# Results for crystals of two elements: minimum direct gap and mean nearest-neighbour distance

For 9 crystals of two elements, minimum direct gap and mean nearest-neighbour distance were calculated with MS2 using GPAW. The results are given below. The column for mean atomic mass is computed from the formula alone.

| crystal | structure | mean atomic mass (u) | minimum direct gap (eV) | mean nearest-neighbour distance (Å) |
|---|---|---|---|---|
| CsCl | CsCl type | 84.18 | 5.9 | 3.58 |
| CsCl | zinc blende | 84.18 | 5.1 | 3.36 |
| Na3Sb | Fm-3m | 47.68 | 1.0 | 3.22 |
| InP | zinc blende | 72.90 | 1.0 | 2.55 |
| SiGe | P-6m2 | 50.36 | 1.0 | 2.38 |
| CuCl | zinc blende | 49.50 | 0.7 | 2.33 |
| HfO2 | P4_2/nmc | 70.16 | 4.9 | 2.07 |
| TiO2 | P3_221 | 26.62 | 4.0 | 1.82 |
| BN | NiAs type | 12.41 | 5.7 | 1.75 |

Mean nearest-neighbour distance and mean atomic mass tend to move together here. Crystals with a larger mean nearest-neighbour distance mostly show a higher mean atomic mass. Na3Sb and HfO2 do not follow this tendency. Na3Sb has the larger mean nearest-neighbour distance (3.22 Å against 2.07 Å), but its mean atomic mass is lower (47.68 u against 70.16 u). Of all entries, CsCl (CsCl type) shows the largest mean nearest-neighbour distance (3.58 Å) and BN the smallest (1.75 Å).